## Results for crystals that contain silicon: minimum optical phonon frequency and formation energy

The table lists the minimum optical phonon frequency and formation energy of 10 crystals that contain silicon, calculated with PBEsol in VASP.

| crystal | min. optical phonon at Γ (cm⁻¹) | formation energy (eV/atom) |
|---|---|---|
| HfSiC2 (P-4m2) | 211 | 0.014 |
| Si7SnC8 (F-43m) | 161 | -0.079 |
| SiP2 (Pa-3) | 169 | -0.212 |
| WSi2 (Fddd) | 160 | -0.326 |
| MgScPtSi (P6_3mc) | 40 | -0.772 |
| TiNb2Si2 (P4/mbm) | 137 | -0.831 |
| Ca2SiGeN4 (I-4) | 150 | -1.087 |
| Mg2SiO4 (Pnma) | 99 | -2.930 |
| HfSi2O6 (C222) | -64 | -3.025 |
| Zr3SiO8 (P-4m2) | -250 | -3.065 |

Of all entries, HfSiC2 reaches the highest minimum optical phonon frequency (211 cm⁻¹), while Zr3SiO8 shows the lowest (-250 cm⁻¹). A higher minimum optical phonon frequency tends to go with a higher formation energy in this table. Counter to this tendency, the formation energy of Ca2SiGeN4 (-1.087 eV/atom) is lower than that of MgScPtSi (-0.772 eV/atom), even though the minimum optical phonon frequency of Ca2SiGeN4 is higher (150 cm⁻¹ vs 40 cm⁻¹).

The table lists negative phonon frequencies where they occur. A negative value stands for an imaginary frequency, and an imaginary frequency means the structure is not stable in this form.